## Results for crystals of space group I-4: mean nearest-neighbour distance, band gap and minimum optical phonon frequency

So far I have finished 7 crystals of space group I-4. The table shows their mean nearest-neighbour distance, band gap and minimum optical phonon frequency, all calculated with r2SCAN in the unnamed plane-wave code.

```
crystal    mean nearest-neighbour distance (Å)  band gap (eV)  min. optical phonon at Γ (cm⁻¹)
AlGaAu2S4                                2.331          0.837                           −47.89
GaAuSiSe4                                2.359          1.498                            23.32
GaCuSiSe4                                2.331          1.881                            73.88
ZnCu2SiS4                                2.209          2.062                            80.16
HfSi4C5                                  1.915          2.117                           207.69
GaAgSiSe4                                2.360          2.126                            47.49
HfGe2SnO8                                1.829          3.174                           129.58
```

Broadly, a crystal with a higher minimum optical phonon frequency has a smaller mean nearest-neighbour distance in these results. I note an exception in GaAgSiSe4 compared with AlGaAu2S4: its minimum optical phonon frequency is higher (47.49 cm⁻¹ versus −47.89 cm⁻¹), while its mean nearest-neighbour distance is larger (2.360 Å versus 2.331 Å).

Averaged over the 4 crystals that contain gallium, the minimum optical phonon frequency is 24.20 cm⁻¹. For the rest it is 139.14 cm⁻¹. For the series GaCuSiSe4 73.88 cm⁻¹, GaAgSiSe4 47.49 cm⁻¹, GaAuSiSe4 23.32 cm⁻¹, in which a single element moves down its group, each step gives a smaller value of minimum optical phonon frequency. I find the highest minimum optical phonon frequency for HfSi4C5, at 207.69 cm⁻¹, and the lowest minimum optical phonon frequency for AlGaAu2S4, at −47.89 cm⁻¹. A note on the phonon table: I give imaginary frequencies as negative values. Wherever one appears, the structure is not stable in the form shown.